We calculate the minimum direct gaps of 10 crystals of space group Fm-3m with PBE, using ABINIT 10.8.3, and collect the results in the table below. The structures come from an earlier relaxation with PBEsol, not with the method used here. You do not need a calculation for the mean atomic mass, since the formula already gives it.

| crystal | mean atomic mass (u) | minimum direct gap (eV) |
|---|---|---|
| CaTi2SnO6 | 35 | 1.57 |
| Li2TaNbO6 | 38 | 2.06 |
| SrTi2SnO6 | 40 | 1.60 |
| BaTi2SnO6 | 45 | 1.64 |
| K2SnCl6 | 46 | 2.37 |
| Rb2SnCl6 | 56 | 2.46 |
| Cs2TiCl6 | 58 | 2.30 |
| Rb2PbCl6 | 66 | 1.17 |
| Cs2SnCl6 | 66 | 2.66 |
| Cs3Sb | 130 | 1.17 |

If you sort by minimum direct gap, the mean atomic masses come out with no clear pattern. Take the series K2SnCl6 2.37 eV, Rb2SnCl6 2.46 eV, Cs2SnCl6 2.66 eV: one element moves down its group, and the minimum direct gap goes up at every step.